The 13 crystals that contain platinum below are listed with their mean nearest-neighbour distance and density, computed by PBE in VASP. The mean atomic mass is fixed by the formula and does not depend on the calculations.

```json
[
  {"crystal": "AuPt (R-3m)", "mean nearest-neighbour distance (Å)": 2.848, "density (g/cm³)": 19.526, "mean atomic mass (u)": 196.0},
  {"crystal": "FePt3 (P4/mmm)", "mean nearest-neighbour distance (Å)": 2.756, "density (g/cm³)": 17.891, "mean atomic mass (u)": 160.3},
  {"crystal": "Pt2Ge (P-62m)", "mean nearest-neighbour distance (Å)": 2.511, "density (g/cm³)": 16.165, "mean atomic mass (u)": 154.3},
  {"crystal": "FeCo3Pt4 (P-4m2)", "mean nearest-neighbour distance (Å)": 2.612, "density (g/cm³)": 15.470, "mean atomic mass (u)": 126.6},
  {"crystal": "AgPt (Pmmm)", "mean nearest-neighbour distance (Å)": 2.803, "density (g/cm³)": 15.233, "mean atomic mass (u)": 151.5},
  {"crystal": "LaPt2B (P6_222)", "mean nearest-neighbour distance (Å)": 2.374, "density (g/cm³)": 12.518, "mean atomic mass (u)": 135.0},
  {"crystal": "Zn3AlPt3Pb (Amm2)", "mean nearest-neighbour distance (Å)": 2.595, "density (g/cm³)": 12.479, "mean atomic mass (u)": 126.9},
  {"crystal": "Pd4Pt2Si3 (Amm2)", "mean nearest-neighbour distance (Å)": 2.463, "density (g/cm³)": 11.364, "mean atomic mass (u)": 100.0},
  {"crystal": "Pt2MoSi3 (Pmc2_1)", "mean nearest-neighbour distance (Å)": 2.452, "density (g/cm³)": 10.555, "mean atomic mass (u)": 95.1},
  {"crystal": "Ni4Pt4Si7Ge (Pm)", "mean nearest-neighbour distance (Å)": 2.353, "density (g/cm³)": 9.507, "mean atomic mass (u)": 80.3},
  {"crystal": "Pt3P2Se2 (I2_13)", "mean nearest-neighbour distance (Å)": 2.286, "density (g/cm³)": 8.150, "mean atomic mass (u)": 115.0},
  {"crystal": "Co6PdPtSi8 (R3)", "mean nearest-neighbour distance (Å)": 2.355, "density (g/cm³)": 7.757, "mean atomic mass (u)": 55.0},
  {"crystal": "NiPt2Si6 (P-3m1)", "mean nearest-neighbour distance (Å)": 2.419, "density (g/cm³)": 7.367, "mean atomic mass (u)": 68.6}
]
```

Crystals with a higher mean atomic mass tend to have a higher density. Counter to this, LaPt2B combines a higher mean atomic mass than FeCo3Pt4 (135.0 u against 126.6 u) with a lower density (12.518 g/cm³ against 15.470 g/cm³).

Density is the mean atomic mass divided by the volume per atom. For LaPt2B the volume per atom is 17.9 Å³, for FeCo3Pt4 it is 13.6 Å³. This difference outweighs the heavier atoms of LaPt2B, so LaPt2B is the less dense crystal. Another exception concerns Pt3P2Se2 and Pt2MoSi3. Although Pt3P2Se2 has a higher mean atomic mass than Pt2MoSi3 (115.0 u against 95.1 u), its density is lower: 8.150 g/cm³ against 10.555 g/cm³. The lower density of Pt3P2Se2 compared with Pt2MoSi3, in spite of heavier atoms, is due to the room the atoms take up. The volume per atom is 23.4 Å³ in Pt3P2Se2 and 15.0 Å³ in Pt2MoSi3. Crystals that contain silicon (5 in the table) average 9.310 g/cm³ in density, against 14.679 g/cm³ for the others. AuPt has the highest density in the table, 19.526 g/cm³. The lowest is that of NiPt2Si6, 7.367 g/cm³. As a rule, PBE slightly overestimates volumes and so slightly underestimates densities.